Sulfur vacancies: maximum shift of a host atom and outward shift of the neighbours

For 9 sulfur vacancies, the maximum shift of a host atom and outward shift of the neighbours given below were calculated with MACE-MPA-0+D3(BJ) using MACE 0.3.16.

| crystal | crystal structure | defect | max. shift of a host atom (Å) | mean outward shift of neighbours (Å) |
|---|---|---|---|---|
| Ga4TeSeS2 | P3m1 | S vacancy (site 1 of 2), cell of 31 atoms | 0.249 | -0.249 |
| Na2SO4 | Fddd | S vacancy, cell of 27 atoms | 0.199 | -0.195 |
| Zn6Te2SeS3 | Pmm2 | S vacancy (site 1 of 3), cell of 23 atoms | 0.798 | 0.019 |
| Cu2ZnSnS4 | I-42m | S vacancy, cell of 31 atoms | 0.890 | 0.299 |
| HfSnSe2S2 | P3m1 | S vacancy (next to 3 Sn), −3.6% biaxial strain in the (0001) plane, cell of 23 atoms | 0.612 | -0.017 |
| HfSn3SeS7 | R3m | S vacancy (site 1 of 3), cell of 23 atoms | 0.380 | 0.140 |
| WMoSe2S2 | P-6m2 | S vacancy, −1.5% biaxial strain in the (0001) plane, cell of 23 atoms | 0.056 | 0.008 |
| Cu2HgGeS4 | I-42m | S vacancy, +1.5% biaxial strain in the (001) plane, cell of 31 atoms | 1.319 | -0.196 |
| HfSeS | P-3m1 | S vacancy, cell of 23 atoms | 0.137 | 0.131 |

The largest outward shift of the neighbours, 0.299 Å, belongs to the S vacancy in Cu2ZnSnS4, the smallest, -0.249 Å, to the S vacancy in Ga4TeSeS2. No consistent connection between maximum shift of a host atom and outward shift of the neighbours appears in the table. The 3 crystals that contain tin have a mean outward shift of the neighbours of 0.141 Å, the others one of -0.080 Å.